**A table of crystals of space group P3m1: densities of states near the Fermi level**

Using TPSS in VASP, we calculated the densities of states near the Fermi level of 7 crystals of space group P3m1, and the results are collected in the table below. Before any of these values were calculated, the structures were relaxed using r2SCAN+D3(BJ). The mean atomic mass needs no calculation of this kind, as it follows from the formula alone.

| crystal | mean atomic mass (u) | DOS within 0.2 eV of the Fermi level (states/eV per atom) |
|---|---|---|
| PtSnTe4 | 137.36 | 0.37 |
| Pt3TeSe5 | 123.08 | 0.32 |
| Ta2ReSe4S2 | 103.12 | 0.71 |
| Ta2WSe4S2 | 102.86 | 0.53 |
| Ta2SnSe4S2 | 95.62 | 0.54 |
| Ta2MoSe4S2 | 93.09 | 0.53 |
| NbMo2Se3S3 | 68.66 | 0.28 |

The density of states near the Fermi level spans the range from 0.28 states/eV per atom for NbMo2Se3S3 to 0.71 states/eV per atom for Ta2ReSe4S2. As far as this table goes, the mean atomic mass and the density of states near the Fermi level seem to be unrelated. A mean density of states near the Fermi level of 0.58 states/eV per atom for the 4 crystals that contain tantalum compares with 0.32 states/eV per atom for all the others.